# Mean nearest-neighbour distance, density and band gap for crystals of space group Pc

Calculations with PBE in GPAW 26.7.0 provided the mean nearest-neighbour distance, density and band gap for the 8 crystals of space group Pc in the following table. Measured band gaps are usually larger than those obtained with PBE.

\begin{tabular}{lrrr}
\hline
crystal & mean nearest-neighbour distance (Å) & density (g/cm³) & band gap (eV) \\
\hline
PdPtSiGe & 2.4721 & 10.4 & 0.0 \\
Al3Ga3Sb4As2 & 2.5865 & 4.6 & 0.0 \\
TaNbAsP & 2.5643 & 9.4 & 0.0 \\
Al4As3P & 2.4349 & 3.3 & 1.5 \\
CsRbI8 & 3.1115 & 3.9 & 1.7 \\
HfTiTe4 & 2.8008 & 7.4 & 0.0 \\
AlGaSbAs & 2.5358 & 4.6 & 0.2 \\
Ga4As3P & 2.4486 & 4.8 & 0.4 \\
\hline
\end{tabular}

In general, a higher density goes with a smaller band gap in this table, though not in every case. Compared with Al3Ga3Sb4As2, Ga4As3P has the higher density (4.8 g/cm³ against 4.6 g/cm³), but its band gap, 0.4 eV, is larger than the 0.0 eV of Al3Ga3Sb4As2.

Among these crystals, the highest density belongs to PdPtSiGe, at 10.4 g/cm³, and the lowest to Al4As3P, at 3.3 g/cm³. Averaged over the 3 crystals that contain aluminium, the density is 4.2 g/cm³, compared with 7.2 g/cm³ for the rest.